What follows are 12 crystals of space group P4/mmm that contain bromine with their band gap, mean nearest-neighbour distance and formation energy. Every value comes from our own PBEsol calculations in VASP.

\begin{tabular}{lrrr}
\hline
crystal & band gap (eV) & mean nearest-neighbour distance (Å) & formation energy (eV/atom) \\
\hline
In3BrO4 & 0.000 & 2.29 & -1.2533 \\
NaBr2Cl & 1.051 & 2.57 & -0.9532 \\
KBr2Cl & 1.491 & 2.67 & -1.0817 \\
RbBr2Cl & 1.599 & 2.70 & -1.0988 \\
CsBr2Cl & 1.690 & 2.75 & -1.1360 \\
Y2PBr3 & 0.000 & 2.77 & -1.5637 \\
Cs2PdBr4 & 1.433 & 2.78 & -1.3383 \\
Cs2InAgBr6 & 0.000 & 2.90 & -1.2606 \\
Cs2InAuBr6 & 0.000 & 2.91 & -1.1969 \\
SrCaAsBr & 0.000 & 3.03 & -1.5432 \\
K3BaSe2Br & 1.015 & 3.23 & -1.4703 \\
Cs3I2Br & 3.776 & 3.81 & -1.7615 \\
\hline
\end{tabular}

Where the formation energy is higher, the mean nearest-neighbour distance is usually smaller. Take RbBr2Cl (formation energy -1.0988 eV/atom, mean nearest-neighbour distance 2.70 Å) and In3BrO4 (formation energy -1.2533 eV/atom, mean nearest-neighbour distance 2.29 Å). The first has the higher formation energy, but its mean nearest-neighbour distance is larger, which goes against the trend. Another case is Cs2InAuBr6 against Y2PBr3. With -1.1969 eV/atom, Cs2InAuBr6 has a higher formation energy than Y2PBr3 with -1.5637 eV/atom, and still the mean nearest-neighbour distance of Cs2InAuBr6, 2.91 Å, is larger than that of Y2PBr3, 2.77 Å. Although In3BrO4 and Cs2InAgBr6 are close in formation energy (-1.2533 eV/atom and -1.2606 eV/atom), they are well apart in mean nearest-neighbour distance (2.29 Å and 2.90 Å). The largest mean nearest-neighbour distance belongs to Cs3I2Br, with 3.81 Å, and the smallest mean nearest-neighbour distance to In3BrO4, with 2.29 Å. Each step down the group in NaBr2Cl 2.57 Å, KBr2Cl 2.67 Å, RbBr2Cl 2.70 Å, CsBr2Cl 2.75 Å brings a higher value of the mean nearest-neighbour distance.